Calculated density, effective electron mass and effective hole mass of crystals of three elements

All density, effective electron mass and effective hole mass values for the 11 crystals of three elements below were calculated in VASP at the r2SCAN level.

| crystal | structure | density (g/cm³) | electron mass (mₑ) | hole mass (mₑ) |
|---|---|---|---|---|
| Ca5ZnO6 | P-6m2 | 3.2 | 0.492 | 3.552 |
| Zn3BeS4 | R3m | 3.8 | 0.228 | 0.457 |
| Sr3AlAs3 | Cmce | 4.2 | 0.550 | 0.539 |
| In4BrCl3 | Cm | 4.4 | 0.291 | 0.390 |
| CsSnP | P6_3mc | 4.6 | 0.161 | 0.488 |
| Si7PbC8 | F-43m | 4.6 | 0.445 | 0.771 |
| GaBN2 | R3m | 5.2 | 0.433 | 0.562 |
| FeSbO3 | R3m | 5.7 | 2.767 | 1.415 |
| Lu2H2C | I-4m2 | 6.1 | 1.490 | 0.522 |
| GaTl3S4 | I422 | 6.6 | 0.301 | 0.513 |
| In2Ge2O7 | Fd-3m | 7.0 | 0.219 | 1.872 |

No evident connection between the effective hole mass and the density emerges from these data. Among the entries, In2Ge2O7 has the highest density at 7.0 g/cm³, while Ca5ZnO6 has the lowest, at 3.2 g/cm³.